## Results for point defects in crystals that contain selenium: maximum shift of a host atom and defect formation energy

Listed here are maximum shift of a host atom and defect formation energy for 8 point defects in crystals that contain selenium. They were obtained from calculations with UPET at the PET-OMat-S level.

```
crystal      crystal structure                                                       defect  max. shift of a host atom (Å)  defect formation energy (eV)
AgBiP2Se6                    –             P vacancy (site 1 of 2), sheet, cell of 29 atoms                           1.04                           2.4
MgZn3Se2S2                Amm2                                  S vacancy, cell of 31 atoms                           0.64                           3.6
Ga2SeS                       –                          Se vacancy, sheet, cell of 35 atoms                           0.34                           2.3
Mg3Zn3SeS5                P3m1                    S vacancy (site 3 of 5), cell of 35 atoms                           0.24                           4.2
In2Cu2SeS3                  C2             Se-on-S antisite (site 2 of 2), cell of 32 atoms                           0.18                           0.1
Bi2Sb2Te5Se                  –  Te vacancy (next to 2 Bi and 1 Sb), sheet, cell of 19 atoms                           0.17                           1.3
ZnCd2Se2S                 Imm2                           Se-on-S antisite, cell of 30 atoms                           0.11                           0.1
LaSe                 rock salt                                 La vacancy, cell of 31 atoms                           0.01                          -2.1
```

At the upper end of the defect formation energy range is the S vacancy in Mg3Zn3SeS5 with 4.2 eV. At the lower end is the La vacancy in LaSe with -2.1 eV. A higher defect formation energy mostly goes with a larger maximum shift of a host atom in this set. A counterexample is the S vacancy in Mg3Zn3SeS5 against the P vacancy in AgBiP2Se6: its defect formation energy is higher (4.2 eV against 2.4 eV), but its maximum shift of a host atom of 0.24 Å is smaller than the 1.04 Å of the P vacancy in AgBiP2Se6. The mean defect formation energy is 2.6 eV over the 3 crystals that contain zinc and 0.8 eV over all other entries. The defects carry no charge, and the atoms added or removed are exchanged with the pure elements.